### Computed values: density and volume per atom of crystals of space group Pm that contain lead

Below you will find 15 crystals of space group Pm that contain lead. Their density and volume per atom were calculated with PET-OMat-S, and UPET was the program used. Strictly speaking, the mean atomic mass is not a result of these calculations but a value that follows from the formula.

| crystal | mean atomic mass (u) | density (g/cm³) | volume per atom (Å³) |
|---|---|---|---|
| Hf2SiPbO8 | 60.0 | 8.334 | 12.0 |
| Si3GePb2N8 | 48.8 | 6.136 | 13.2 |
| ZrHfSnPb3O9 | 76.9 | 8.730 | 14.6 |
| FeMoPbP | 97.5 | 9.658 | 16.8 |
| Si5Ge4Pb3C4 | 68.8 | 6.305 | 18.1 |
| Pd4Ge2SnPb | 112.1 | 9.932 | 18.7 |
| Si16Ge2SnPb | 46.0 | 3.437 | 22.2 |
| Zn2Pb2Se3S | 101.8 | 6.750 | 25.0 |
| Sn4Pb2Se3S3 | 101.9 | 6.197 | 27.3 |
| Sn2Pb6Se5S3 | 123.2 | 7.174 | 28.5 |
| SiGe4Sn2Pb | 95.4 | 5.511 | 28.7 |
| GeSnPb2Cl8 | 74.1 | 4.066 | 30.3 |
| Pb6Te2Se3S | 147.3 | 7.823 | 31.3 |
| SiGe3Pb4 | 134.3 | 6.906 | 32.3 |
| Zn2Pb4Te5Se | 139.7 | 6.732 | 34.5 |

A quick scan shows that the volume per atom ranges from 12.0 Å³ for Hf2SiPbO8 up to 34.5 Å³ for Zn2Pb4Te5Se. One trend stands out: when the volume per atom is larger, the mean atomic mass is in most cases higher too. Not every pair follows it. Compare GeSnPb2Cl8 and Pd4Ge2SnPb: the volume per atom of GeSnPb2Cl8 is 30.3 Å³, that of Pd4Ge2SnPb is 18.7 Å³, but for the mean atomic mass we find 74.1 u for GeSnPb2Cl8 and 112.1 u for Pd4Ge2SnPb, so the mean atomic mass of GeSnPb2Cl8 is lower. If we average separately, the 5 crystals that contain selenium reach a mean volume per atom of 29.3 Å³, and the rest reach 20.7 Å³.